### Band gaps for crystals of space group P6_3/mmc that contain oxygen

The band gaps given below for 13 crystals of space group P6_3/mmc that contain oxygen were obtained from PBE calculations performed with FLEUR MaX-R8.1. The crystal structures had previously been relaxed with PBEsol. The mean atomic mass requires no calculation, being determined by the composition of each crystal.

```
crystal   band gap (eV)  mean atomic mass (u)
Sc2SO2              2.0                    31
LiNbO2              1.7                    33
Zn2Al2O5            2.2                    29
KLaO2               1.2                    53
LuYO3               3.2                    62
KSmO2               0.0                    55
Cs3CuO              1.6                    96
CsYO2               2.9                    63
LaAlO3              3.5                    43
NiAgO2              0.0                    50
NiAuO2              0.0                    72
LuGaO3              1.1                    59
NiO                 0.0                    37
```

The mean band gap is 0.0 eV for the 3 crystals that contain nickel and 1.9 eV for those that do not. No clear relation between the band gap and the mean atomic mass is apparent in this table. The band gaps reported here, obtained with PBE, are likely to be somewhat smaller than the measured values.